Below, 10 single layers are compared by their density of states near the Fermi level and work function. Every entry is a calculated result, obtained with LDA in Quantum ESPRESSO 7.5. Structural relaxation preceded these calculations and was done with r2SCAN.

```
crystal,DOS within 0.2 eV of the Fermi level (states/eV per atom),work function (eV)
TiSnSe3S,0.244,6.06
Nb2PdS6,0.164,5.90
PtS,0.547,5.55
Zn3FeBr8,0.616,5.41
TiCl3,0.888,5.33
PtSe,0.620,5.20
PtTe,0.606,4.84
MgGe12,0.445,4.66
Re2MoS6,0.837,4.32
MgC12,0.140,3.68
```

The density of states near the Fermi level ranges from 0.140 states/eV per atom for MgC12 to 0.888 states/eV per atom for TiCl3. The work function does not follow the density of states near the Fermi level in any evident way.